Results: volume per atom, density and minimum optical phonon frequency of crystals of space group Pmm2

Listed below are 11 crystals of space group Pmm2 and their volume per atom, density and minimum optical phonon frequency, each computed in VASP 6.6.1 with PBE.

```
crystal   volume per atom (Å³)  density (g/cm³)  min. optical phonon at Γ (cm⁻¹)
PbSnS2                   26.41              6.1                            -92.3
SrCdPCl                  27.25              4.1                             34.0
SrHgPCl                  29.45              5.0                             34.0
In4Sb3P                  33.76              5.3                             39.4
ScCuTeO                  18.64              5.6                             48.8
SiGe2Sn                  25.85              4.7                             71.0
Al3AsP2                  21.71              2.8                             76.0
Si7Sn                    22.05              3.0                             81.5
NiPdGe2                  14.86              8.7                             93.0
AlNi2Sb                  15.01              7.4                            103.2
CoNiSiGe                 12.29              7.4                            146.5
```

- An inverse relation between minimum optical phonon frequency and volume per atom is observed: a higher minimum optical phonon frequency mostly goes with a smaller volume per atom.
- A counterexample is In4Sb3P, whose minimum optical phonon frequency (39.4 cm⁻¹) is higher than that of PbSnS2 (-92.3 cm⁻¹) but whose volume per atom (33.76 Å³) is larger than the value for PbSnS2 (26.41 Å³).
- Of the crystals listed, CoNiSiGe has the highest minimum optical phonon frequency, 146.5 cm⁻¹, and PbSnS2 has the lowest minimum optical phonon frequency, -92.3 cm⁻¹.
- Separating the 3 crystals that contain nickel from the others gives mean minimum optical phonon frequencies of 114.2 cm⁻¹ and 36.5 cm⁻¹, respectively.

A slight overestimate of the volume is usual for PBE, and the densities are correspondingly slightly too low. In the table of phonon frequencies, negative values denote imaginary frequencies. Their presence indicates that the structure is not stable in this form.